Using VASP 6.6.1 at the PBE level, we obtain the maximum atomic spin moment and distance to the site's neighbours for 9 point defects in crystals that contain oxygen. The table below summarizes them.

```
crystal	crystal structure	defect	max. spin moment of an atom (μB)	mean distance to neighbours (Å)
GaFe3O6	R3	Ge-doped, cell of 40 atoms	3.747	1.95
ZrFe2PbO6	R3	Ca-doped, cell of 40 atoms	3.738	2.42
Ti3MnO8	P6_3mc	V-doped, cell of 24 atoms	2.854	1.95
CoNiO2	R-3m	Cl-doped, cell of 28 atoms	2.309	2.35
HfTi3O8	Cmmm	V-doped, cell of 24 atoms	0.876	1.95
SrZrO3	cubic perovskite	16.7% N	0.483	2.15
Mg4SiGeO8	Ima2	Na-doped, cell of 28 atoms	0.200	2.22
MgZnO2	Pmmn	25% Na	0.152	2.28
LiTaO3	R3c	Hf-doped, cell of 40 atoms	0.083	2.08
```

Knowing the distance to the site's neighbours of a crystal in this table tells little about its maximum atomic spin moment.